Crystals that contain chlorine: mean nearest-neighbour distance and net spin moment per atom

The mean nearest-neighbour distance and net spin moment per atom given here for 16 crystals that contain chlorine were calculated, with PBE+D3(BJ) as the method and VASP as the code.

```
crystal,structure,mean nearest-neighbour distance (Å),net moment per atom (μB)
NiICl,R3m,2.5345,0.67
TiRhCl6,C2,2.3359,0.12
TiCl3,P-31m,2.4104,0.25
CuHgCl4,P-4m2,2.3907,0.17
PrBiS2Cl2,P4mm,2.7493,0.33
TiCl3,P6_3/mcm,2.4013,0.04
VCl3,R-3,2.3672,0.50
LiDyPCl,R3m,2.6455,1.25
ZnCu2Cl6,C2/m,2.3138,0.22
VBrClO,Imm2,2.1326,0.25
Ti2Br3Cl3,Cm,2.4462,0.25
NiCl2,R-3m,2.3835,0.67
VCuPCl,Pmm2,2.4282,0.00
ZrTiBr3Cl3,P31m,2.5099,0.04
TiCl3,R-3,2.4101,0.25
Ti2I2BrCl3,Pm,2.5113,0.02
```

LiDyPCl has the largest net spin moment per atom in the table, 1.25 μB, and VCuPCl the smallest, 0.00 μB. In this table, the mean nearest-neighbour distance and the net spin moment per atom show no clear relation. The mean nearest-neighbour distance barely separates TiCl3 (P6_3/mcm) and NiCl2, at 2.4013 Å and 2.3835 Å. The net spin moment per atom does: 0.04 μB against 0.67 μB. These results say nothing about whether every crystal listed can actually be made. Some of them exist only on paper.